# Fermi velocity and mean nearest-neighbour distance of crystals that contain molybdenum

The Fermi velocity and mean nearest-neighbour distance shown below were not measured but calculated, with r2SCAN+SOC in the unnamed code, for 9 crystals that contain molybdenum. We should keep in mind that the mean atomic mass is fixed by the formula and is therefore not a calculated result.

```
crystal  structure  mean Fermi velocity (×10⁵ m/s)  mean atomic mass (u)  mean nearest-neighbour distance (Å)
TiMoC         P3m1                             2.0                 51.94                                 2.12
MoSiC2         R3m                             3.1                 37.01                                 1.93
MoN      NiAs type                             3.5                 54.98                                 2.17
PtMo          Pmma                             3.8                145.52                                 2.73
GaMo2C         R3m                             4.7                 68.41                                 2.27
RuMo       WC type                             5.2                 98.51                                 2.73
NbMo          R-3m                             6.0                 94.43                                 2.73
VMo2        I4/mmm                             7.1                 80.95                                 2.67
NbMo          Cmmm                             7.8                 94.43                                 2.77
```

Of all the crystals listed, NbMo (Cmmm) has the highest Fermi velocity (7.8 ×10⁵ m/s) and TiMoC the lowest (2.0 ×10⁵ m/s). As a rule of thumb for this table, a higher Fermi velocity mostly comes with a larger mean nearest-neighbour distance, even if not every pair of crystals follows it. An exception can be found in VMo2 and PtMo. With 7.1 ×10⁵ m/s, VMo2 has a higher Fermi velocity than PtMo with 3.8 ×10⁵ m/s, yet its mean nearest-neighbour distance (2.67 Å) is smaller than the mean nearest-neighbour distance of PtMo (2.73 Å).